Crystals that contain zirconium: formation energy and bulk modulus

Calculations with SevenNet-l3i5 in SevenNet 0.13.0 supplied the formation energy and bulk modulus for the 15 crystals that contain zirconium listed here.

```json
[
  {"crystal": "ZrSi3Ge2C2 (Pm)", "formation energy (eV/atom)": 0.00, "bulk modulus (GPa)": 116.16},
  {"crystal": "Zr2TiVC4 (Pmmm)", "formation energy (eV/atom)": -0.59, "bulk modulus (GPa)": 230.58},
  {"crystal": "ZrSi (Pnma)", "formation energy (eV/atom)": -0.93, "bulk modulus (GPa)": 134.49},
  {"crystal": "ZrHf3N2 (Imma)", "formation energy (eV/atom)": -1.27, "bulk modulus (GPa)": 176.38},
  {"crystal": "ZrHfCN (P2/m)", "formation energy (eV/atom)": -1.40, "bulk modulus (GPa)": 232.81},
  {"crystal": "Zr4HfN5 (C2/m)", "formation energy (eV/atom)": -1.74, "bulk modulus (GPa)": 243.71},
  {"crystal": "ZrSiN2O (Cc)", "formation energy (eV/atom)": -1.80, "bulk modulus (GPa)": 139.36},
  {"crystal": "ZrGeSn2O8 (Pm)", "formation energy (eV/atom)": -2.01, "bulk modulus (GPa)": 185.09},
  {"crystal": "Zr2Hf3NO4 (R3m)", "formation energy (eV/atom)": -2.14, "bulk modulus (GPa)": 267.55},
  {"crystal": "ZrHfTi2Pb4O12 (I4mm)", "formation energy (eV/atom)": -2.41, "bulk modulus (GPa)": 89.69},
  {"crystal": "Ba2ZrRuO6 (Fm-3m)", "formation energy (eV/atom)": -2.50, "bulk modulus (GPa)": 155.89},
  {"crystal": "ZrHfPb2O6 (R3m)", "formation energy (eV/atom)": -2.50, "bulk modulus (GPa)": 118.94},
  {"crystal": "SrZr2PbO6 (Pmm2)", "formation energy (eV/atom)": -2.81, "bulk modulus (GPa)": 118.14},
  {"crystal": "Zr3NbO8 (Amm2)", "formation energy (eV/atom)": -3.03, "bulk modulus (GPa)": 164.83},
  {"crystal": "Ba2SrZr3O9 (P4/mmm)", "formation energy (eV/atom)": -3.22, "bulk modulus (GPa)": 150.05}
]
```

No consistent connection between formation energy and bulk modulus can be read from these values. The 3 crystals that contain carbon have a mean formation energy of -0.66 eV/atom, the others one of -2.20 eV/atom.